All entries are calculated values: the density and volume per atom of 7 crystals of space group Pmc2_1, computed with MACE-MPA-0 using MACE 0.3.16.

| crystal | density (g/cm³) | volume per atom (Å³) |
|---|---|---|
| ZrTaSi2 | 8.281 | 16.460 |
| YTaSi2 | 7.536 | 17.960 |
| Zr2SiC | 6.289 | 14.690 |
| ZrNbSi2 | 6.042 | 16.512 |
| Zn2TeSe | 5.252 | 26.666 |
| ZrVSi2 | 5.223 | 15.764 |
| HfSiO4 | 4.306 | 17.390 |

Zn2TeSe and Zr2SiC mark the two ends of the volume per atom range, at 26.666 Å³ and 14.690 Å³ respectively. No clear relation between density and volume per atom is apparent in this table. In g/cm³, the density is 1.6605 times the ratio of the mean atomic mass, in u, to the volume per atom, in Å³.